### The volume per atom and band gap of crystals of space group C2, calculated

For 13 crystals of space group C2, the table shows volume per atom and band gap. These are results of r2SCAN calculations run in GPAW.

```
crystal        volume per atom (Å³)  band gap (eV)
RhRu                          13.73           0.00
Ti3TaSi4Ge4                   14.98           0.00
Ti4AlSi4Ge3                   14.98           0.00
Pd5Pt3W4                      15.05           0.00
TaNbP2                        15.88           0.00
Ta3Nb2VAs3P3                  16.33           0.00
Zr2HfTiSi4Ge4                 16.61           0.00
Zr2Si3Ge                      16.95           0.00
Nb4As3P                       17.16           0.00
Ga5As3N2                      17.54           0.63
Au4Br2N3Cl                    20.03           0.00
Ge2SnS6                       24.84           2.00
In3As2P                       27.41           0.40
```

Crystals with a larger volume per atom mostly have a larger band gap as well. Au4Br2N3Cl goes against this. Its volume per atom is larger than that of Ga5As3N2 (20.03 Å³ against 17.54 Å³), yet its band gap is smaller (0.00 eV against 0.63 eV). Of the crystals listed, In3As2P has the largest volume per atom (27.41 Å³). The smallest belongs to RhRu (13.73 Å³).